# Crystals that contain oxygen: static permittivity and effective electron mass

Calculations with PBEsol in the unnamed code gave static permittivity and effective electron mass for 10 crystals that contain oxygen. The results are listed below.

| crystal | static relative permittivity | electron mass (mₑ) |
|---|---|---|
| InPO4 (I4_1/amd) | 10.1 | 0.34 |
| YScNb2O8 (I-4) | 30.6 | 3.55 |
| Cs2BiSbO4 (C2) | 11.3 | 0.88 |
| CaCdC2O6 (R-3) | 9.5 | 0.85 |
| ScNbO4 (I4_1/a) | 39.1 | 1.77 |
| Cd2BiSbO6 (R3) | 20.6 | 0.87 |
| CdSbO3 (R3) | 34.5 | 1.31 |
| CaZnC2O6 (R-3) | 9.9 | 1.02 |
| LuScB2O6 (R-3) | 13.5 | 1.70 |
| ThZr2O6 (C2/m) | 18.0 | 1.49 |

Sorted by static permittivity, the crystals show a mostly rising effective electron mass. A crystal with a higher static permittivity usually has a larger effective electron mass. Compare Cd2BiSbO6 and CaZnC2O6. For Cd2BiSbO6, the static permittivity is 20.6, for CaZnC2O6 it is 9.9. So the static permittivity of Cd2BiSbO6 is higher. But the effective electron mass of Cd2BiSbO6, 0.87 mₑ, is smaller than that of CaZnC2O6, 1.02 mₑ. ScNbO4 has the highest static permittivity in the table, 39.1. The lowest static permittivity belongs to CaCdC2O6, with 9.5.